Memo on lattice parameter a and band gap of crystals with the zinc-blende structure

I ran PBE+SOC calculations in VASP for 7 crystals with the zinc-blende structure and collected their lattice parameter a and band gap in the table below.

| crystal | a (Å) | band gap (eV) |
|---|---|---|
| AlP | 5.51 | 1.61 |
| GaP | 5.51 | 1.55 |
| BP | 4.55 | 1.23 |
| AlSb | 6.23 | 1.02 |
| SnC | 5.10 | 0.57 |
| InP | 5.96 | 0.42 |
| HfC | 5.04 | 0.20 |

I find the largest lattice parameter a for AlSb, 6.23 Å, and the smallest lattice parameter a for BP, 4.55 Å. Knowing the lattice parameter a of a crystal in this set tells me little about its band gap.